**Elastic constant C11, bulk modulus, formation energy and density calculated for crystals that contain hydrogen**

Unnamed-code calculations at the r2SCAN level were carried out for 7 crystals that contain hydrogen, and the resulting elastic constant C11, bulk modulus, formation energy and density are tabulated below.

```
crystal  structure  C11 (GPa)  bulk modulus (GPa)  formation energy (eV/atom)  density (g/cm³)
Th2InH4     I4/mcm      181.1                  99                       -0.56              9.7
Th2GaH4     I4/mcm      194.5                 104                       -0.59              9.6
Th2AlH4     I4/mcm      182.7                 101                       -0.51              8.7
Cd2AsH      P4/mmm       82.4                  68                        0.14              6.8
PdSnH6         R-3       40.6                  14                        0.21              4.2
LaH2F       P6/mmm      107.7                  58                       -1.80              3.8
Li2HCl        R-3m       67.2                  32                       -1.17              1.6
```

Among the crystals listed, Th2GaH4 has the highest bulk modulus, at 104 GPa, and PdSnH6 the lowest, at 14 GPa. Crystals with a higher bulk modulus tend to have a higher elastic constant C11 as well. Against this trend, the elastic constant C11 of Cd2AsH (82.4 GPa) is lower than that of LaH2F (107.7 GPa), even though the bulk modulus of Cd2AsH (68 GPa) is higher than that of LaH2F (58 GPa). The series Th2AlH4 101 GPa, Th2GaH4 104 GPa, Th2InH4 99 GPa differs only in one element, taken successively further down its group. No steady trend in the bulk modulus is seen.